## Computed band gap and mean nearest-neighbour distance across single layers that contain selenium

Here are calculated values for 10 single layers that contain selenium, covering band gap and mean nearest-neighbour distance, obtained with LDA using CP2K.

```
crystal        band gap (eV)  mean nearest-neighbour distance (Å)
GeSn2TeSe5               0.0                                 2.63
GeSn3Te2Se4S2            0.0                                 2.59
NaGaSe2                  0.0                                 2.63
GeSnBi2Sb2Se8            0.0                                 2.76
In2TeSeS                 0.0                                 2.69
Cu3GeSe4                 0.0                                 2.41
Pb4SeS3                  0.7                                 2.72
ScSnSbSe4                0.8                                 2.75
Sc2Sb2Te2SeS3            1.4                                 2.65
AlSe                     1.5                                 2.43
```

Looking at the mean nearest-neighbour distance, the extremes are GeSnBi2Sb2Se8 at 2.76 Å and Cu3GeSe4 at 2.41 Å. There is no obvious connection between the band gap and the mean nearest-neighbour distance across these crystals.